The mean nearest-neighbour distance and surface energy given below for 9 films with (110) faces were obtained from SevenNet-l3i5 calculations performed with SevenNet 0.13.0.

```
crystal           crystal structure    film  mean nearest-neighbour distance (Å)  surface energy (J/m²)
CsRbGeF6(110)                 F-43m   9.5 Å                                2.103                  0.147
MgZnCd2S2O2(110)               Amm2   5.2 Å                                2.096                  0.643
YAl(110)                  CsCl type  12.6 Å                                3.109                  0.870
TiAu(110)                      Pmma   7.3 Å                                2.680                  1.115
Zr2CO(110)                   P4/mmm   6.9 Å                                2.283                  1.197
TiZn(110)                 CsCl type   6.6 Å                                2.682                  1.424
WSiGe(110)                     I4mm   9.3 Å                                2.572                  1.572
FeNi2(110)                   I4/mmm   7.1 Å                                2.456                  2.033
MgO(110)                  rock salt  10.5 Å                                2.072                  2.081
```

The mean nearest-neighbour distance and the surface energy do not appear to be correlated in any obvious way for these crystals. Across the table, the mean nearest-neighbour distance is largest for YAl(110) (3.109 Å) and smallest for MgO(110) (2.072 Å). A similar mean nearest-neighbour distance does not imply a similar surface energy: MgZnCd2S2O2(110) and MgO(110) have a mean nearest-neighbour distance of 2.096 Å and 2.072 Å respectively, whereas their surface energies are 0.643 J/m² and 2.081 J/m².